In GPAW, with PBEsol+D3(BJ), the density of states near the Fermi level and work function were calculated for 8 films with (110) faces, and the table reports the results. The crystal structures had been relaxed with PBEsol before these calculations.

```
crystal         crystal structure                    film  DOS within 0.2 eV of the Fermi level (states/eV per atom)  work function (eV)
GaInSe2(110)               P4/mmm                   5.7 Å                                                       0.34               4.448
Al2BiSb(110)                    –  8 Å, Bi at the surface                                                       0.35               4.508
Al2Cu(110)           antifluorite                   8.1 Å                                                       0.47               4.530
AlGaAu(110)          half-Heusler                  10.6 Å                                                       0.34               4.593
Au(110)                       fcc                   7.2 Å                                                       0.27               4.699
AlSb(110)                       –  8 Å, Sb at the surface                                                       0.40               4.894
Al2SbAs(110)                    –  8 Å, As at the surface                                                       0.25               4.897
LiZn2HgP2(110)                  –  8 Å, Hg at the surface                                                       0.37               4.907
```

Between the work function and the density of states near the Fermi level, no clear relation can be seen in these results. Consider AlSb(110) and Al2SbAs(110): the work functions are nearly equal, 4.894 eV and 4.897 eV, but the densities of states near the Fermi level are 0.40 states/eV per atom and 0.25 states/eV per atom. The work function ranges from 4.448 eV for GaInSe2(110) to 4.907 eV for LiZn2HgP2(110).